A table of ionisation energy, electron affinity and band gap for films that contain indium

The table below lists the ionisation energy, electron affinity and band gap of 10 films that contain indium, all calculated with PBE in SIESTA. Before these calculations, the crystal structures had been relaxed with PBEsol.

```
crystal           crystal structure                     film  ionisation energy (eV)  electron affinity (eV)  band gap (eV)
YScInN3(11-20)                 P3m1                   10.0 Å                     3.4                   2.386            1.0
YAl2InN4(11-20)                 R3m                    6.3 Å                     4.1                   3.526            0.6
ScAl2InN4(110)                 Imma                   10.8 Å                     4.2                   2.663            1.6
Ga2InN3(110)                      –  10 Å, In at the surface                     4.5                   4.259            0.3
GaInSb2(11-20)                  R3m                    4.5 Å                     4.7                   3.546            1.1
InAuSe2(11-20)                  R3m                    6.5 Å                     4.7                   4.389            0.4
Ga3In2As5(100)                I-4m2                    4.1 Å                     4.9                   3.590            1.3
AlGaIn2As4(010)                  Cm                    8.3 Å                     4.9                   3.782            1.2
InN(10-10)                 wurtzite                    9.2 Å                     5.0                   4.529            0.5
ScGa2InO6(10-10)              P-3m1                    8.6 Å                     6.3                   4.378            1.9
```

Next, compare electron affinity and ionisation energy. In this table, a larger electron affinity usually goes along with a higher ionisation energy. Looking closely, Ga2InN3(110) and Ga3In2As5(100) do not fit the pattern. The electron affinity is 4.259 eV for Ga2InN3(110) and 3.590 eV for Ga3In2As5(100), while the ionisation energy is 4.5 eV for Ga2InN3(110) and 4.9 eV for Ga3In2As5(100), so the ionisation energy of Ga2InN3(110) is lower. The highest ionisation energy belongs to ScGa2InO6(10-10), at 6.3 eV. At the other end sits YScInN3(11-20), whose ionisation energy of 3.4 eV is the lowest in the table. Even with almost the same electron affinity, 4.389 eV for InAuSe2(11-20) and 4.378 eV for ScGa2InO6(10-10), these two crystals differ clearly in ionisation energy, at 4.7 eV and 6.3 eV.